Using VASP with PBE+D3, I obtained band gaps for 18 crystals that contain arsenic. These are listed in the table. I took the crystal structures from a previous relaxation with r2SCAN. The mean atomic mass is not a result of the calculations. It follows directly from the formula.

| crystal | structure | mean atomic mass (u) | band gap (eV) |
|---|---|---|---|
| AlGa2As3 | Imm2 | 65.20 | 0.95 |
| Al2SbAs | Pmm2 | 62.66 | 0.94 |
| Al2GaSbAs2 | I-4m2 | 65.88 | 0.92 |
| AlGa2As3 | Pm | 65.20 | 0.86 |
| Al2Ga3InAs6 | Pm | 68.96 | 0.58 |
| GaB2As3 | Imm2 | 52.68 | 0.53 |
| AlGaInAs3 | Pm | 72.72 | 0.43 |
| AlIn2As3 | Pm | 80.23 | 0.28 |
| Al2GaIn3As6 | Pm | 76.47 | 0.27 |
| KAg2AsO4 | I-42m | 49.22 | 0.22 |
| In2AsP | P2_13 | 83.88 | 0.00 |
| GaIn4As5 | Imm2 | 90.36 | 0.00 |
| NaLiSn4As4 | P2/m | 80.45 | 0.00 |
| KHgAs | P6_3/mmc | 104.87 | 0.00 |
| In4As2PN | R3m | 81.76 | 0.00 |
| Ga4As2PN | R3m | 59.21 | 0.00 |
| Ga2SbAs | Pmm2 | 84.03 | 0.00 |
| AlIn2SbAs2 | Imm2 | 88.04 | 0.00 |

I separated the 9 crystals that contain aluminium from the rest. Their mean band gap is 0.58 eV, that of the rest 0.08 eV. On the whole, a larger band gap goes with a lower mean atomic mass in this table. An exception is AlIn2As3: its band gap (0.28 eV) is larger than that of Ga4As2PN (0.00 eV), yet its mean atomic mass (80.23 u) is higher than that of Ga4As2PN (59.21 u).